We calculated the mean nearest-neighbour distance, formation energy and band gap of 12 crystals of space group Pmmm that contain oxygen. The method was PBEsol, and the program was Quantum ESPRESSO 7.5. The results are in the table.

| crystal | mean nearest-neighbour distance (Å) | formation energy (eV/atom) | band gap (eV) |
|---|---|---|---|
| SiGeO4 | 1.8136 | −2.2411 | 3.020 |
| Ti2VWO8 | 1.9406 | −2.6433 | 0.000 |
| TiWO4 | 1.9615 | −2.4853 | 0.000 |
| Zr2SiSnO8 | 1.9634 | −2.7018 | 1.649 |
| HfWO4 | 2.0172 | −2.6054 | 0.000 |
| HfWSn2O8 | 2.0301 | −2.1452 | 0.000 |
| HfSnO4 | 2.0730 | −2.6385 | 1.960 |
| ZrHf2SnO8 | 2.0754 | −3.0746 | 2.377 |
| KNaTaNbO6 | 2.1415 | −2.6536 | 1.854 |
| BaCaTiNbO6 | 2.1441 | −3.0650 | 0.000 |
| BaSrZrTiO6 | 2.1582 | −3.2957 | 2.304 |
| BaZrHfPbO6 | 2.2439 | −2.9956 | 3.416 |

The mean nearest-neighbour distance ranged from 1.8136 Å for SiGeO4 to 2.2439 Å for BaZrHfPbO6. We saw a tendency in the table. Where the mean nearest-neighbour distance was larger, the formation energy was mostly lower. An exception appeared with HfWSn2O8. Its mean nearest-neighbour distance of 2.0301 Å exceeded the 1.9406 Å of Ti2VWO8. Its formation energy of −2.1452 eV/atom was nonetheless higher than that of Ti2VWO8, which was −2.6433 eV/atom. KNaTaNbO6 and BaSrZrTiO6 had nearly the same mean nearest-neighbour distance, 2.1415 Å and 2.1582 Å. Their formation energy differed clearly: −2.6536 eV/atom against −3.2957 eV/atom.